Computed mean nearest-neighbour distance and density in crystals of space group R-3 that contain oxygen

The table lists the mean nearest-neighbour distance and density of 8 crystals of space group R-3 that contain oxygen, calculated with MACE-MPA-0 in MACE 0.3.16.

```
crystal	mean nearest-neighbour distance (Å)	density (g/cm³)
MgOsO3	2.002	8.190
Ga3InO6	1.978	6.473
La2MgMoO6	2.123	6.335
Ga2O3	1.936	5.951
AgNbO3	2.036	5.796
MnGeO3	1.952	5.264
Y3AlO6	2.107	4.854
CaTiO3	1.970	3.630
```

No consistent pattern links the density to the mean nearest-neighbour distance in these data.